For 8 crystals that contain bismuth, we calculated the minimum direct gaps. The calculations used rSCAN and were carried out in GPAW 26.7.0. The geometries used here were relaxed in advance with PBEsol. No calculation was needed for the mean atomic mass. The chemical formula fixes it.

```
crystal     structure  mean atomic mass (u)  minimum direct gap (eV)
Bi2TeO2        I4/mmm                115.51                     1.51
Bi3AsS3           R3m                114.01                     1.67
Al4Bi3As        P-4m2                101.22                     0.37
NaBiSe2          R-3m                 97.48                     1.60
InTl2BiF6       Fm-3m                 84.65                     1.41
Na3CaBiSe4      P-43m                 70.43                     2.24
GaIn2BiO6          R3                 60.43                     2.79
LaScAlBiO6        I-4                 51.58                     2.84
```

At the top of the minimum direct gap scale sits LaScAlBiO6, with 2.84 eV. At the bottom sits Al4Bi3As, with 0.37 eV. As a rule, the mean atomic mass is lower where the minimum direct gap is larger. Bi3AsS3 and InTl2BiF6 go against this tendency. Bi3AsS3 has the larger minimum direct gap, 1.67 eV against 1.41 eV. Yet its mean atomic mass is higher, 114.01 u against 84.65 u. Among the crystals, 3 contain oxygen. Their mean minimum direct gap is 2.38 eV, compared with 1.46 eV for the others.